## Results for crystals of space group Pm-3n: volume per atom, density and formation energy

The table below lists the volume per atom, density and formation energy of 17 crystals of space group Pm-3n, calculated with r2SCAN in the unnamed code. The mean atomic mass follows from the chemical formula, so it does not depend on the calculations.

```
crystal  volume per atom (Å³)  mean atomic mass (u)  density (g/cm³)  formation energy (eV/atom)
ZnNi3O4                  9.24                    38              6.9                      -1.100
Ni3HgO4                 10.23                    55              8.9                      -0.719
Cr3Ga                   11.80                    56              7.9                       0.145
Fe3As                   12.37                    61              8.1                      -0.031
Cu3As                   12.98                    66              8.5                       0.107
Re3Ge                   14.65                   158             17.9                       0.512
Mo3Ge                   15.02                    90             10.0                      -0.158
V3Sn                    15.03                    68              7.5                      -0.108
GaMo3                   15.06                    89              9.9                      -0.189
AgMo3                   15.78                    99             10.4                       0.432
Nb3Co                   16.15                    84              8.7                      -0.007
Ta3Pt                   17.21                   184             17.8                      -0.456
Ta3Al                   17.38                   142             13.6                      -0.149
Ga3Au                   17.93                   102              9.4                       0.079
Ta3Sn                   18.54                   165             14.8                      -0.080
Nb3Sn                   18.66                    99              8.8                      -0.226
Zr3Sn                   22.37                    98              7.3                      -0.405
```

In general, a higher mean atomic mass goes with a larger volume per atom, although the trend is not strict. The comparison of Re3Ge with Nb3Co departs from the trend: the mean atomic mass is 158 u for Re3Ge and 84 u for Nb3Co, but the volume per atom is 14.65 Å³ and 16.15 Å³, so Re3Ge has the smaller value. Another counterexample is given by Ta3Pt and Zr3Sn. With 184 u, the mean atomic mass of Ta3Pt is higher than the 98 u of Zr3Sn, whereas the volume per atom of Ta3Pt, 17.21 Å³, is smaller than that of Zr3Sn, 22.37 Å³. In the series V3Sn 15.03 Å³, Nb3Sn 18.66 Å³, Ta3Sn 18.54 Å³, one element is replaced by the next heavier member of its group, but the volume per atom does not change in one direction throughout.